For 7 films with (100) faces that contain tin, the mean nearest-neighbour distance, work function and density of states near the Fermi level were calculated with LDA using VASP and are given below.

| crystal | crystal structure | film | mean nearest-neighbour distance (Å) | work function (eV) | DOS within 0.2 eV of the Fermi level (states/eV per atom) |
|---|---|---|---|---|---|
| Sc2Ni2Sn(100) | P4/mbm | 3.5 Å | 2.44 | 3.5 | 0.629 |
| MoSnO4(100) | Cmmm | 6.6 Å | 1.97 | 4.8 | 0.613 |
| Sn(100) | I4_1/amd | 8.7 Å | 2.98 | 4.5 | 0.544 |
| Ag3Sn(100) | Pmmn | 4.7 Å | 2.87 | 4.8 | 0.495 |
| MgSn(100) | – | 11 Å, Mg at the surface | 2.90 | 4.0 | 0.441 |
| Ag2PdSn(100) | Pmmn | 9.2 Å | 2.74 | 4.9 | 0.370 |
| Cu3Sn(100) | Pmmn | 6.3 Å | 2.57 | 4.9 | 0.362 |

A higher density of states near the Fermi level mostly goes with a smaller work function. Compared with MgSn(100), MoSnO4(100) has a higher density of states near the Fermi level, 0.613 states/eV per atom against 0.441 states/eV per atom, and nevertheless a larger work function, 4.8 eV against 4.0 eV.